## Worked example: the volume per atom, Young's modulus and bulk modulus of crystals of four elements

The following table gives calculated values for the volume per atom, Young's modulus and bulk modulus of 19 crystals of four elements. The calculations were carried out in MACE 0.3.16 with MACE-MPA-0.

| crystal | structure | volume per atom (Å³) | Young's modulus (GPa) | bulk modulus (GPa) |
|---|---|---|---|---|
| CoHgPt2O4 | P2/m | 12.81 | 115 | 124.45 |
| Mg6Al3GaO12 | Cm | 11.10 | 121 | 151.90 |
| HfTiNb2Si8 | Amm2 | 15.12 | 238 | 166.14 |
| VFe5Ge2Sn2 | Cm | 15.05 | 113 | 88.75 |
| SrFe2SnO6 | P4/mmm | 12.01 | 178 | 163.76 |
| NbW2MoC4 | Cmm2 | 10.64 | 451 | 403.92 |
| Ga4InSb2As3 | Cm | 27.32 | 66 | 50.69 |
| Mn2Rh2Bi3Sb | Pm | 21.96 | 87 | 75.71 |
| Cd2Hg2TeS3 | P3m1 | 29.25 | 37 | 41.33 |
| AlGa7Sb2As6 | Pm | 25.21 | 74 | 56.58 |
| Zn3CdSeS3 | Amm2 | 22.49 | 65 | 58.58 |
| Ta3NbAs6P2 | Cm | 17.68 | 197 | 147.47 |
| LuSc2TaO7 | C222_1 | 12.00 | 225 | 155.94 |
| MgZnSnO4 | Imma | 11.79 | 156 | 150.88 |
| Cr4AlAuS8 | F-43m | 18.47 | 87 | 88.96 |
| Ga3B3AsN5 | Cm | 11.64 | 116 | 89.93 |
| HfTi2NbO8 | P2 | 12.89 | 99 | 152.19 |
| KFeNiAs2 | I-4m2 | 19.88 | 52 | 41.94 |
| TiVCo2Si2 | Pmn2_1 | 12.63 | 229 | 191.72 |

Among these crystals, the bulk modulus is highest for NbW2MoC4 and lowest for Cd2Hg2TeS3, with values of 403.92 GPa and 41.33 GPa respectively. In most cases, a crystal whose Young's modulus is higher also has a bulk modulus that is higher. Not every crystal fits this picture. For Ta3NbAs6P2 the Young's modulus is 197 GPa, which is higher than the 99 GPa of HfTi2NbO8, but for HfTi2NbO8 the bulk modulus is 152.19 GPa, and that of Ta3NbAs6P2, 147.47 GPa, is lower. It is useful to divide the table into two groups. For the 4 crystals that contain niobium, the mean bulk modulus is 217.43 GPa. For the other crystals it is 102.07 GPa.